Below are 19 films that contain platinum. Their surface energy and mean nearest-neighbour distance come from PBE calculations carried out in CP2K 2026.2.

```json
[
  {"crystal": "CoPtSi4(101)", "crystal structure": "P4/mmm", "film": "9.6 Å", "surface energy (J/m²)": 1.1, "mean nearest-neighbour distance (Å)": 2.3451},
  {"crystal": "CoPtSi2(001)", "crystal structure": "P2_1", "film": "4.7 Å", "surface energy (J/m²)": 0.8, "mean nearest-neighbour distance (Å)": 2.3553},
  {"crystal": "NiPtSi(110)", "crystal structure": "I-4m2", "film": "5.9 Å", "surface energy (J/m²)": 1.5, "mean nearest-neighbour distance (Å)": 2.3656},
  {"crystal": "NiPtSi2(110)", "crystal structure": "P4mm", "film": "9.2 Å", "surface energy (J/m²)": 0.8, "mean nearest-neighbour distance (Å)": 2.3666},
  {"crystal": "NiPtGe2(100)", "crystal structure": "Pmn2_1", "film": "5.5 Å", "surface energy (J/m²)": 1.3, "mean nearest-neighbour distance (Å)": 2.4168},
  {"crystal": "PtSnS(001)", "crystal structure": "P2_13", "film": "6.1 Å", "surface energy (J/m²)": 0.4, "mean nearest-neighbour distance (Å)": 2.4225},
  {"crystal": "PdPtSi2(010)", "crystal structure": "Pmn2_1", "film": "16.7 Å", "surface energy (J/m²)": 1.6, "mean nearest-neighbour distance (Å)": 2.4374},
  {"crystal": "Pt2Si(100)", "crystal structure": "I4/mmm", "film": "7.9 Å", "surface energy (J/m²)": 1.6, "mean nearest-neighbour distance (Å)": 2.4606},
  {"crystal": "Al4CuPt(101)", "crystal structure": "P4/mmm", "film": "10.1 Å", "surface energy (J/m²)": 1.2, "mean nearest-neighbour distance (Å)": 2.4970},
  {"crystal": "PtGe2(010)", "crystal structure": "Pnnm", "film": "9.3 Å", "surface energy (J/m²)": 1.1, "mean nearest-neighbour distance (Å)": 2.5162},
  {"crystal": "NiPtW(010)", "crystal structure": "Imm2", "film": "7.5 Å", "surface energy (J/m²)": 3.0, "mean nearest-neighbour distance (Å)": 2.5984},
  {"crystal": "TiAl3CuPt(010)", "crystal structure": "Amm2", "film": "7.4 Å", "surface energy (J/m²)": 1.8, "mean nearest-neighbour distance (Å)": 2.6101},
  {"crystal": "PtMo(100)", "crystal structure": "Pmma", "film": "9.0 Å", "surface energy (J/m²)": 2.3, "mean nearest-neighbour distance (Å)": 2.6841},
  {"crystal": "NbPt2(110)", "crystal structure": "Immm", "film": "9.1 Å", "surface energy (J/m²)": 1.9, "mean nearest-neighbour distance (Å)": 2.6995},
  {"crystal": "PtTe2(10-10)", "crystal structure": "CdI2 type", "film": "7.0 Å", "surface energy (J/m²)": 0.4, "mean nearest-neighbour distance (Å)": 2.7024},
  {"crystal": "MnPt3(111)", "crystal structure": "Cu3Au type", "film": "8.9 Å", "surface energy (J/m²)": 1.7, "mean nearest-neighbour distance (Å)": 2.7440},
  {"crystal": "Pt2Mo(001)", "crystal structure": "Immm", "film": "4.2 Å", "surface energy (J/m²)": 2.5, "mean nearest-neighbour distance (Å)": 2.7706},
  {"crystal": "CdPtPb(100)", "crystal structure": "P4/nmm", "film": "7.1 Å", "surface energy (J/m²)": 0.5, "mean nearest-neighbour distance (Å)": 2.7974},
  {"crystal": "PtPb(10-10)", "crystal structure": "NiAs type", "film": "3.8 Å", "surface energy (J/m²)": 0.7, "mean nearest-neighbour distance (Å)": 2.8286}
]
```

In this table, the mean nearest-neighbour distance and the surface energy show no clear relation. The mean nearest-neighbour distance is 2.5984 Å for NiPtW(010) and 2.6101 Å for TiAl3CuPt(010), nearly the same. The surface energy, however, is 3.0 J/m² for NiPtW(010) and 1.8 J/m² for TiAl3CuPt(010).